For 12 point defects in crystals that contain selenium, the density of states near the Fermi level and defect formation energy were calculated with PBEsol, using GPAW. The results are given in the table below.

```
crystal,crystal structure,defect,DOS within 0.4 eV of the Fermi level (states/eV per atom),defect formation energy (eV)
Cu3Ag2Se4,P-43m,"Cu-on-Ag antisite (site 2 of 2), cell of 36 atoms",0.6,-0.64
GaInSe2,P4/mmm,"Ga-on-In antisite, cell of 32 atoms",0.4,0.05
PtTeSe,P3m1,"Se-on-Te antisite, cell of 27 atoms",0.3,0.09
PdPtTe2Se2,P3m1,"Pd interstitial, cell of 37 atoms",0.4,0.18
Sr5Si2Se,P4/mmm,"Si vacancy, cell of 31 atoms",0.6,0.50
Zr2As3Se,P4mm,"H interstitial, cell of 25 atoms",0.3,0.84
NiSe2,Pa-3,"Ni vacancy, cell of 23 atoms",0.6,1.06
CuSe2,Pnnm,"Se-on-Cu antisite, cell of 24 atoms",0.4,1.14
HfSnSe2S2,–,"Sn-on-S antisite, sheet, cell of 36 atoms",0.1,1.21
Co3Si2SeS,R3m,"Co-on-Si antisite (8-fold site), cell of 28 atoms",0.6,1.25
Mn2FeSe2S,P3m1,"Mn-on-S antisite, cell of 24 atoms",0.8,1.66
Pd2TeSe3,Pc,"Se-on-Pd antisite (next to 4 Se and 2 Te), cell of 24 atoms",0.5,2.12
```

The highest defect formation energy in the table belongs to the Se-on-Pd antisite in Pd2TeSe3 (2.12 eV), and the lowest belongs to the Cu-on-Ag antisite in Cu3Ag2Se4 (−0.64 eV). In this table, the defect formation energy and the density of states near the Fermi level show no clear relation to each other. Splitting the table by whether the crystals contain sulfur gives 3 crystals with a mean defect formation energy of 1.37 eV, and a mean of 0.59 eV for the rest.

The defects are neutral, and their energies are given for atoms exchanged with the pure elements.